### Calculated band gap and effective electron mass of crystals of space group Cmc2_1

Below are 13 crystals of space group Cmc2_1. Their band gap and effective electron mass were calculated with PBEsol. The program was GPAW. Note the difference between the columns. The mean atomic mass follows from the formula, not from the calculations.

| crystal | band gap (eV) | electron mass (mₑ) | mean atomic mass (u) |
|---|---|---|---|
| Ag2SiTe3 | 0.5 | 0.073 | 104.4 |
| Ag5SbS4 | 0.6 | 0.182 | 78.9 |
| Rb2S3 | 1.2 | 0.595 | 53.4 |
| Ti2SN2 | 1.3 | 0.967 | 31.2 |
| Li2S3 | 1.4 | 0.593 | 22.0 |
| ScIn2N3 | 1.5 | 0.358 | 52.8 |
| AuSi2N3 | 1.7 | 1.267 | 49.2 |
| Mg3TeSe2 | 2.4 | 0.177 | 59.7 |
| La2TiGeO7 | 2.6 | 2.833 | 46.4 |
| TaAlO4 | 3.2 | 2.114 | 45.3 |
| Al4CO4 | 3.7 | 0.377 | 20.4 |
| Mg3Hf2O7 | 4.4 | 0.408 | 45.2 |
| AlB2N3 | 4.8 | 0.458 | 15.1 |

As a rule, a higher mean atomic mass goes with a smaller band gap in this table. Compare Mg3TeSe2 with Ti2SN2. Mg3TeSe2 has a mean atomic mass of 59.7 u, Ti2SN2 one of 31.2 u. Still, Mg3TeSe2 has a larger band gap, with 2.4 eV against 1.3 eV. La2TiGeO7 and Li2S3 also depart from the tendency: La2TiGeO7 has the higher mean atomic mass (46.4 u against 22.0 u), yet its band gap is larger (2.6 eV against 1.4 eV). The mean band gap is 3.9 eV for the 3 crystals that contain aluminium. It is 1.8 eV for the others. No crystal in the table has a band gap above that of AlB2N3, which is 4.8 eV. No crystal has one below that of Ag2SiTe3, which is 0.5 eV.